A comparison of density of states near the Fermi level and surface energy across films with (110) faces

Here we consider 15 films with (110) faces and report their density of states near the Fermi level and surface energy, which were calculated at the PBE level with GPAW.

```
crystal,crystal structure,film,DOS within 0.2 eV of the Fermi level (states/eV per atom),surface energy (J/m²)
Ti3Co2Mo(110),Fmm2,8.6 Å,1.3,2.3
FeCo3(110),P4/mmm,5.3 Å,1.2,2.5
BeCo(110),CsCl type,9.2 Å,1.1,2.7
Mo(110),bcc,8.9 Å,1.0,2.9
WMo(110),P4/mmm,4.5 Å,1.0,2.9
MnNi(110),CsCl type,6.2 Å,0.7,1.8
TaNi2(110),I4/mmm,11.2 Å,0.6,2.1
NiCuAgSn(110),F-43m,6.6 Å,0.5,0.9
WMoSi4(110),Cmme,7.9 Å,0.4,2.4
Ta2NbC3(110),I4/mmm,9.0 Å,0.4,1.6
AlNiCu(110),half-Heusler,5.9 Å,0.4,1.2
MgAu(110),CsCl type,14.0 Å,0.3,0.8
ZnCu(110),CsCl type,18.8 Å,0.3,1.1
LuH2(110),fluorite,10.6 Å,0.2,1.2
LiAg2Ge(110),Heusler,11.4 Å,0.2,0.7
```

On the whole, the surface energy is higher where the density of states near the Fermi level is higher, although the trend is not strict. An example of an exception is provided by Ti3Co2Mo(110) and Mo(110). The density of states near the Fermi level is higher for Ti3Co2Mo(110) (1.3 states/eV per atom) than for Mo(110) (1.0 states/eV per atom), but the surface energy is lower for Ti3Co2Mo(110), at 2.3 J/m² against 2.9 J/m². If we separate the 3 crystals that contain cobalt from the rest, their mean density of states near the Fermi level is 1.2 states/eV per atom, against 0.5 states/eV per atom for the others.